This screening covers 17 crystals that contain silver. For each crystal, the Poisson's ratio, Debye temperature, longitudinal speed of sound and band gap were computed at the r2SCAN level using GPAW 26.7.0. Calculations of this kind do not show whether all of these crystals can be made. Some of them exist only on paper.

| crystal | structure | Poisson's ratio | elastic Debye temperature (K) | longitudinal speed of sound (km/s) | band gap (eV) |
|---|---|---|---|---|---|
| InCd2AgSe4 | I-42m | 0.374 | 175.8 | 3.56 | 0.65 |
| ZnAg2SiS4 | I-4 | 0.365 | 263.3 | 4.69 | 2.09 |
| MgAg | CsCl type | 0.311 | 286.3 | 4.30 | 0.00 |
| InTlAg2S4 | I-4 | 0.392 | 178.6 | 3.69 | 0.24 |
| MnAg3 | Cu3Au type | 0.360 | 239.3 | 3.94 | 0.00 |
| ZnAlCdAgS4 | I-4 | 0.352 | 281.4 | 4.90 | 2.07 |
| AlCd2AgS4 | I-42m | 0.368 | 244.0 | 4.55 | 1.78 |
| Cs2InAgBr6 | Fm-3m | 0.316 | 158.4 | 2.96 | 0.73 |
| Ga2AgAsSeS | C222_1 | 0.323 | 263.1 | 4.40 | 0.53 |
| NaAl2AgSe4 | I-4 | 0.368 | 206.7 | 3.97 | 2.26 |
| AlGaAg2Te4 | I-4 | 0.331 | 191.9 | 3.58 | 1.17 |
| AlCd2AgTe4 | I-42m | 0.340 | 176.7 | 3.43 | 1.39 |
| LiAg7 | Fm-3m | 0.339 | 245.5 | 3.83 | 0.00 |
| NaGa2AgSe4 | I-4 | 0.375 | 184.4 | 3.63 | 1.51 |
| Ga2AgAsSe2 | I-4m2 | 0.331 | 240.9 | 4.16 | 0.33 |
| GaInAg2S4 | I-42m | 0.373 | 229.2 | 4.32 | 0.84 |
| BaAg2S2 | P-3m1 | 0.339 | 217.0 | 3.81 | 1.30 |

Crystals with a higher longitudinal speed of sound tend to have a higher Debye temperature. The trend is not strict. GaInAg2S4 and LiAg7 run against this trend. GaInAg2S4 has the higher longitudinal speed of sound (4.32 km/s against 3.83 km/s). Yet its Debye temperature is lower, at 229.2 K against 245.5 K. AlCd2AgS4 and MgAg likewise depart from the tendency. Of the two, AlCd2AgS4 has the higher longitudinal speed of sound (4.55 km/s against 4.30 km/s). Its Debye temperature (244.0 K) is still lower than that of MgAg (286.3 K).